Crystals that contain oxygen: calculated band gaps

We calculate the band gaps of 13 crystals that contain oxygen with PBEsol+D3, using GPAW, and collect the results in the table below. The structures come from an earlier relaxation with PBE, not with the method used here. Note the difference in origin: the calculations give the other values, while the formula gives the mean atomic mass.

```
crystal         structure  band gap (eV)  mean atomic mass (u)
Li2O         antifluorite          4.799                    10
LiO              P6_3/mmc          1.980                    11
Mg3ZnO4              Amm2          2.375                    25
Si2P2O             Cmc2_1          1.494                    27
BaNa2MgPNO8            P3          4.292                    27
AlGaO3                 R3          3.557                    29
GeO2                 Pa-3          0.705                    35
SiSb2O7            P6_3/m          1.768                    38
ZnO              P4_2/mnm          0.641                    41
Ga3InO6                Cm          1.589                    42
InCuO2               P4mm          0.000                    53
InCuO2               R-3m          0.210                    53
InAgO2             P4/mmm          0.000                    64
```

The mean atomic mass and the band gap mostly move in opposite directions: where the mean atomic mass is higher, the band gap is usually smaller. BaNa2MgPNO8 and LiO go against the tendency. The mean atomic mass of BaNa2MgPNO8 is higher (27 u, compared with 11 u), and still its band gap is larger: 4.292 eV compared with 1.980 eV. SiSb2O7 and Si2P2O also break the trend: SiSb2O7 has the higher mean atomic mass (38 u against 27 u), yet its band gap is larger (1.768 eV against 1.494 eV).